sX-LDA calculations in VASP 6.6.1 gave the band gap, volume per atom and density listed here for 10 crystals of three elements. Mean atomic mass comes from the formula, not from the calculations.

| crystal | band gap (eV) | volume per atom (Å³) | density (g/cm³) | mean atomic mass (u) |
|---|---|---|---|---|
| ZnCdSe2 (Cm) | 1.751 | 25.16 | 5.538 | 84 |
| Zr2PtS6 (P-31m) | 1.592 | 21.47 | 4.896 | 63 |
| Ga2TeSe (P3m1) | 0.900 | 26.70 | 5.381 | 87 |
| InSiTe3 (P-31m) | 0.713 | 30.08 | 5.805 | 105 |
| HgCdSe2 (Cm) | 0.594 | 28.30 | 6.909 | 118 |
| In2TeSe (P3m1) | 0.470 | 31.56 | 5.738 | 109 |
| La3InO (Pm-3m) | 0.000 | 25.47 | 7.141 | 110 |
| MgCuSb (half-Heusler) | 0.000 | 19.24 | 6.030 | 70 |
| MgInSb (half-Heusler) | 0.000 | 28.22 | 5.116 | 87 |
| La3YO (Pm-3m) | 0.000 | 26.94 | 6.430 | 104 |

At the extremes of density stand La3InO with 7.141 g/cm³ and Zr2PtS6 with 4.896 g/cm³. The mean atomic mass mostly rises with the density: a higher density tends to come with a higher mean atomic mass.

The trend fails for MgCuSb against Ga2TeSe. With the higher density (6.030 g/cm³ against 5.381 g/cm³), MgCuSb has the lower mean atomic mass (70 u against 87 u). Ga2TeSe is less dense than MgCuSb although its atoms are heavier, because they take up more room: 26.70 Å³ per atom against 19.24 Å³.